We calculate the density of states near the Fermi level and Fermi velocity of 11 crystals of four elements with optB88-vdW in VASP, and the table below gives the results. A relaxation with PBEsol provides the crystal structures for these calculations. The formula alone gives the mean atomic mass, so this column is not a calculated result.

| crystal | structure | DOS within 0.2 eV of the Fermi level (states/eV per atom) | mean atomic mass (u) | mean Fermi velocity (×10⁵ m/s) |
|---|---|---|---|---|
| MgZnAgPb | F-43m | 0.47 | 101 | 10.71 |
| MgZnAgSn | F-43m | 0.46 | 79 | 10.53 |
| MgZnAgGe | F-43m | 0.45 | 68 | 9.87 |
| MgZnAgSi | F-43m | 0.45 | 56 | 9.37 |
| ZrNbCN | R3m | 0.33 | 53 | 6.61 |
| TiNbCN | R3m | 0.34 | 42 | 6.26 |
| NiPtSiGe | P4mm | 0.27 | 89 | 6.08 |
| InAgPI | R3m | 0.30 | 95 | 5.08 |
| NbSiCN | R3m | 0.16 | 37 | 4.67 |
| NbCrCN | R3m | 0.38 | 43 | 3.52 |
| InCuSO | R3m | 0.25 | 57 | 3.43 |

- The density of states near the Fermi level ranges from 0.16 states/eV per atom for NbSiCN to 0.47 states/eV per atom for MgZnAgPb.
- In most cases, a higher density of states near the Fermi level goes with a higher Fermi velocity.
- The tendency does not hold for NbCrCN and NiPtSiGe. Although NbCrCN has the higher density of states near the Fermi level of the two, 0.38 states/eV per atom against 0.27 states/eV per atom, its Fermi velocity of 3.52 ×10⁵ m/s is lower than the 6.08 ×10⁵ m/s of NiPtSiGe.
- Among the crystals that contain magnesium, 4 in all, the mean density of states near the Fermi level is 0.46 states/eV per atom. For the rest it is 0.29 states/eV per atom.